I ran PBE+D3(BJ) calculations in VASP on 12 crystals that contain molybdenum, and the table below collects their volume per atom and density. Unlike the other columns, the mean atomic mass follows from the formula alone.

| crystal | structure | mean atomic mass (u) | volume per atom (Å³) | density (g/cm³) |
|---|---|---|---|---|
| MoS2 | C2/m | 53.4 | 18.3 | 4.8 |
| MoS2 | P-6m2 | 53.4 | 17.9 | 5.0 |
| MoS2 | R-3m | 53.4 | 17.0 | 5.2 |
| MoS2 | P-3m1 | 53.4 | 16.9 | 5.2 |
| MoSi2 | P6_222 | 50.7 | 13.1 | 6.4 |
| MoSe2 | P6_3/mmc | 84.6 | 19.7 | 7.1 |
| MoP | WC type | 63.5 | 14.1 | 7.5 |
| MoTe2 | Pmn2_1 | 117.0 | 24.3 | 8.0 |
| MoTe2 | P2_1/m | 117.0 | 24.2 | 8.0 |
| MoTe2 | P1 | 117.0 | 24.1 | 8.1 |
| MoTe2 | R-3m | 117.0 | 23.5 | 8.3 |
| Mo3Si | Pm-3n | 79.0 | 14.3 | 9.1 |

Of all entries, MoTe2 (Pmn2_1) shows the largest volume per atom, 24.3 Å³. At the other end is MoSi2, with 13.1 Å³. On the whole, the mean atomic mass follows the volume per atom: a larger volume per atom mostly comes with a higher mean atomic mass. MoS2 (C2/m) and Mo3Si do not fit the tendency. With 18.3 Å³ against 14.3 Å³, MoS2 (C2/m) has the larger volume per atom, while its mean atomic mass of 53.4 u is lower than the 79.0 u of Mo3Si. For the 4 entries that contain tellurium, the mean volume per atom comes to 24.0 Å³. For the others it is 16.4 Å³.